## Comparing minimum optical phonon frequency and band gap in crystals of three elements

Using the unnamed code with PBE+D3(BJ), the minimum optical phonon frequency and band gap were calculated for 7 crystals of three elements. The table below shows what came out.

```
crystal   structure  min. optical phonon at Γ (cm⁻¹)  band gap (eV)
YCuCl4         P2/m                           −52.51            1.2
NaInCl4        P3m1                            45.91            0.4
ZnSnO2       P4/nmm                            15.22            1.3
PtSnS4         C2/m                            94.73            0.6
ZrHfBr8          P2                            29.59            2.8
NbSe2Br2       C2/m                            58.42            0.6
MoSeS        P6_3mc                            32.95            0.7
```

Comparing any two crystals in the table, the one with the larger band gap will usually have the lower minimum optical phonon frequency. This is a general pattern rather than a rule without exceptions. One exception is given by ZrHfBr8 and YCuCl4, with values of band gap of 2.8 eV and 1.2 eV and values of minimum optical phonon frequency of 29.59 cm⁻¹ and −52.51 cm⁻¹. Here the crystal with the larger band gap, ZrHfBr8, has the higher minimum optical phonon frequency. Among these crystals, the minimum optical phonon frequency is highest for PtSnS4, where it reaches 94.73 cm⁻¹. It is lowest for YCuCl4, at −52.51 cm⁻¹. As a rule, band gaps from PBE+D3(BJ) come out smaller than the measured values. Some frequencies in the table are listed as negative. This is the usual way to show an imaginary frequency, and it means the structure in this form is not stable.